### Formation energy and volume per atom in crystals of space group Cm that contain carbon

The following table contains the formation energy and volume per atom of 11 crystals of space group Cm that contain carbon. None of the values are measured. They were obtained from calculations with PBE in the unnamed plane-wave code.

| crystal | formation energy (eV/atom) | volume per atom (Å³) |
|---|---|---|
| Ge2Pb2C | 0.5754 | 24.011 |
| Ge2Sn2C | 0.5028 | 22.606 |
| Si2GeSn3C6 | 0.4789 | 13.678 |
| Si8GeSn2C5 | 0.4306 | 15.662 |
| Si3Ge4Pb2C | 0.3421 | 21.822 |
| SrTa2NbC6 | 0.1054 | 12.639 |
| Ti4Mo4C5 | −0.5189 | 12.105 |
| TaVCN | −0.6317 | 10.163 |
| Ti6TaVC4 | −0.6473 | 13.114 |
| Nb2V2CN3 | −0.8721 | 10.056 |
| Hf2CN | −1.2009 | 12.201 |

- Crystals with a larger volume per atom tend to have a higher formation energy as well, although the relation is not strict.
- The comparison of Si3Ge4Pb2C with Si2GeSn3C6 runs against this pattern. Although Si3Ge4Pb2C has a larger volume per atom (21.822 Å³ versus 13.678 Å³), its formation energy of 0.3421 eV/atom is lower than that of Si2GeSn3C6 (0.4789 eV/atom).
- Of all the entries, Nb2V2CN3 shows the smallest volume per atom and Ge2Pb2C the largest, with values of 10.056 Å³ and 24.011 Å³ respectively.
- Grouping the table shows a difference in volume per atom: a mean of 19.556 Å³ for the 5 crystals that contain germanium, and 11.713 Å³ for the rest.